Computed values of Fermi velocity, density of states near the Fermi level and volume per atom for crystals that contain copper

Calculations with PBE in VASP give the Fermi velocity, density of states near the Fermi level and volume per atom listed below for 14 crystals that contain copper.

```
crystal    structure  mean Fermi velocity (×10⁵ m/s)  DOS within 0.2 eV of the Fermi level (states/eV per atom)  volume per atom (Å³)
Ni3Cu           Cmmm                            2.73                                                       1.28                  11.2
CuPd3           Cmmm                            3.18                                                       1.16                  14.6
Co2Cu         I4/mmm                            3.42                                                       0.94                  11.3
CoCu            R-3m                            3.52                                                       0.94                  11.4
Nb2CuIr         Pmm2                            3.24                                                       0.86                  15.8
MgCuS2         P-4m2                            2.53                                                       0.81                  20.5
TiFeCoCu        P4mm                            2.08                                                       0.74                  12.6
MgCuSeS         Pmm2                            2.90                                                       0.70                  22.1
AlNiCuW         P4mm                            4.35                                                       0.53                  13.1
AlInCu2         P2/m                           10.21                                                       0.34                  16.3
Cu3Ge     Cu3Au type                            9.67                                                       0.33                  12.9
InCu3     Cu3Au type                           11.56                                                       0.29                  14.4
CuAgAu2       P4/mmm                           10.67                                                       0.29                  16.4
MnCuS2          R-3m                            5.91                                                       0.28                  15.5
```

As a general tendency, the density of states near the Fermi level is lower where the Fermi velocity is higher. The tendency does not hold for every pair. For CuPd3, the Fermi velocity is higher than for TiFeCoCu (3.18 ×10⁵ m/s and 2.08 ×10⁵ m/s), but the density of states near the Fermi level is higher (1.16 states/eV per atom and 0.74 states/eV per atom).